For this exercise, the effective hole mass, net spin moment per atom and band gap of 7 crystals that contain gadolinium were calculated with PBEsol, using VASP 6.6.1, and collected in the table below. We obtained the mean atomic mass from the formula of each crystal, not from the calculations.

| crystal | structure | hole mass (mₑ) | net moment per atom (μB) | band gap (eV) | mean atomic mass (u) |
|---|---|---|---|---|---|
| KGdTe2 | R-3m | 0.3 | 1.75 | 0.72 | 112.9 |
| GdGaO3 | R3c | 2.0 | 1.40 | 3.18 | 55.0 |
| GdYO3 | P3m1 | 1.0 | 1.40 | 3.32 | 58.8 |
| Gd2Ti2O7 | Fd-3m | 1.3 | 1.27 | 2.73 | 47.5 |
| Gd3YSc4O12 | Pm | 1.0 | 1.05 | 3.35 | 46.6 |
| GdYSc2O6 | Pmn2_1 | 1.0 | 0.70 | 3.43 | 43.2 |
| GdY3Sc4O12 | Pm | 1.0 | 0.35 | 3.51 | 39.8 |

When the crystals were compared by band gap and by net spin moment per atom, a larger band gap was mostly matched by a smaller net spin moment per atom. One exception was GdYO3. Its band gap of 3.32 eV was larger than the 2.73 eV of Gd2Ti2O7, but its net spin moment per atom of 1.40 μB was larger than the 1.27 μB of Gd2Ti2O7. We split the table into the 4 crystals that contain yttrium and the others. The mean band gap was 3.40 eV for the first group and 2.21 eV for the second.